**Calculated band gaps for crystals of space group P3m1**

Using SIESTA 5.4.2 and PBEsol+D3, the band gaps were calculated for 12 crystals of space group P3m1, as listed in the table below. The structures used here come from an earlier relaxation with r2SCAN. Unlike the other columns, the mean atomic mass is not computed but simply read off from the formula.

```
crystal     mean atomic mass (u)  band gap (eV)
MgCdAsCl                   61.77           0.00
Cd2TeSe                   107.85           0.21
GaIn2P3                    65.38           0.62
Cd8TeSe4S3                 89.93           0.75
Cd2SeS                     83.96           0.79
Ga5InN6                    45.62           0.87
Ga5InP6                    54.11           0.88
GaAlP2                     39.66           1.43
InSiCN                     42.23           1.63
GaAlN2                     31.18           2.52
GaSiCN                     30.96           2.91
AlSiCN                     20.27           3.23
```

The band gap ranges from 0.00 eV for MgCdAsCl up to 3.23 eV for AlSiCN. The mean atomic mass mostly falls as the band gap rises. Cd8TeSe4S3 and MgCdAsCl go against this: Cd8TeSe4S3 has a band gap of 0.75 eV and MgCdAsCl one of 0.00 eV, but the mean atomic mass is 89.93 u for Cd8TeSe4S3 and 61.77 u for MgCdAsCl, so that of Cd8TeSe4S3 is higher.